# Crystals of two elements compared by band gap and density

Using VASP and B3LYP, I worked out the band gap and density of 7 crystals of two elements. The results are gathered in the table. No calculation lies behind the mean atomic mass. The formula fixes it.

```
crystal            band gap (eV)  mean atomic mass (u)  density (g/cm³)
Ta2N (CdI2 type)            0.00                125.30           15.275
PtSe (WC type)              0.00                137.03           11.465
PbTe (CsCl type)            0.00                167.40            8.157
CuI (zinc blende)           2.77                 95.22            5.232
InP (zinc blende)           1.47                 72.90            4.515
SiO (CsCl type)             1.71                 22.04            3.158
BN (Fmm2)                   6.20                 12.41            2.174
```

I see a general tendency for the mean atomic mass to be higher when the density is higher. It is a tendency, not a law. Ta2N and PbTe break the pattern. With 15.275 g/cm³, Ta2N has the higher density (against 8.157 g/cm³ for PbTe), while its mean atomic mass of 125.30 u is lower than the 167.40 u of PbTe. Although the atoms of PbTe are heavier than those of Ta2N, it ends up less dense. Each atom in PbTe occupies 34.1 Å³, while in Ta2N it occupies 13.6 Å³, and with density defined as mean atomic mass over volume per atom, this difference in volume decides the matter. The highest density in the table belongs to Ta2N, at 15.275 g/cm³, and the lowest to BN, at 2.174 g/cm³.